I calculated the volume per atom and density of 12 crystals of three elements with TM, running VASP, and set out the values in the table below.

| crystal | volume per atom (Å³) | density (g/cm³) |
|---|---|---|
| MgVO3 (Cmcm) | 13.987 | 2.9 |
| Rb2SnCl6 (Fm-3m) | 27.524 | 3.4 |
| VAlO4 (Cmcm) | 10.727 | 3.7 |
| LuNbS4 (I4_1/a) | 21.805 | 5.0 |
| In3P2N (I-4m2) | 21.697 | 5.4 |
| MnCo2Si (Heusler) | 10.808 | 7.7 |
| AlNi2Cu (P4/mmm) | 11.106 | 7.8 |
| WMoSi4 (P4/nmm) | 13.281 | 8.2 |
| AlCuPd2 (P4/mmm) | 13.441 | 9.4 |
| IrW3O8 (Immm) | 11.285 | 10.7 |
| HfTaSi (P4/nmm) | 17.476 | 12.3 |
| HfTaIr6 (Fm-3m) | 14.889 | 21.1 |

For these crystals, volume per atom and density seem to vary independently of one another. In g/cm³, the density is 1.6605 times the ratio of the mean atomic mass in u to the volume per atom in Å³.